Here we summarize PBEsol calculations in Elk 10.4.9 of the band gaps for 18 crystals with the cubic perovskite structure that contain oxygen. The crystal structures were relaxed beforehand with r2SCAN. The column with the mean atomic mass needs no calculation, since it follows from the formula.

```
crystal,band gap (eV),mean atomic mass (u)
ScAlO3,1.45,24
LiNbO3,1.65,30
BaZrO3,3.13,55
AgNbO3,1.37,50
NaNbO3,1.62,33
SrHfO3,3.71,63
SrZrO3,3.26,45
LaAlO3,3.43,43
PbTiO3,1.58,61
TiZnO3,0.00,32
KTaO3,2.12,54
BaTiO3,1.76,47
CaTiO3,1.86,27
CdTiO3,0.00,42
CaSnO3,1.73,41
SrSiO3,2.88,33
NbPbO3,0.00,70
LaLuO3,1.52,72
```

The mean band gap is 3.28 eV for the 3 crystals that contain strontium and 1.55 eV for all others. We see no clear trend linking the band gap to the mean atomic mass in this set.

Keep in mind that PBEsol usually gives band gaps below the measured ones.